The volume per atom, bulk modulus and Young's modulus listed here for 9 crystals that contain indium are calculated values (PET-MAD-S 1.6+D3(BJ), UPET 0.3.1). The mean atomic mass is not a calculated result but follows from the formula.

| crystal | structure | mean atomic mass (u) | volume per atom (Å³) | bulk modulus (GPa) | Young's modulus (GPa) |
|---|---|---|---|---|---|
| YSc2InN4 | P2/m | 43.7 | 12.36 | 179.80 | 305.49 |
| Al2GaIn3N6 | Cm | 46.0 | 12.87 | 171.84 | 212.90 |
| YGaInN3 | Cc | 52.6 | 14.55 | 144.18 | 141.92 |
| AlIn2As2P | Cm | 72.9 | 25.17 | 65.36 | 81.52 |
| In2SeS | P-3m1 | 85.2 | 27.81 | 31.73 | 41.53 |
| GaInHgTe4 | Aem2 | 127.9 | 33.20 | 29.79 | 41.88 |
| GaInHgTe4 | Ama2 | 127.9 | 33.47 | 29.35 | 37.56 |
| In8Te3Se3S2 | Pm | 100.1 | 30.77 | 27.63 | 36.95 |
| InSbI6 | R3 | 124.7 | 39.82 | 12.95 | 21.41 |

The Young's modulus is highest for YSc2InN4 (305.49 GPa) and lowest for InSbI6 (21.41 GPa). A higher Young's modulus generally goes with a higher bulk modulus here, though not in every case. The tendency fails for GaInHgTe4 (Aem2) compared with In2SeS. Its Young's modulus is higher (41.88 GPa against 41.53 GPa), but its bulk modulus is lower (29.79 GPa against 31.73 GPa). If the table is split, the 3 crystals that contain nitrogen come to a mean Young's modulus of 220.10 GPa, the rest to 43.48 GPa.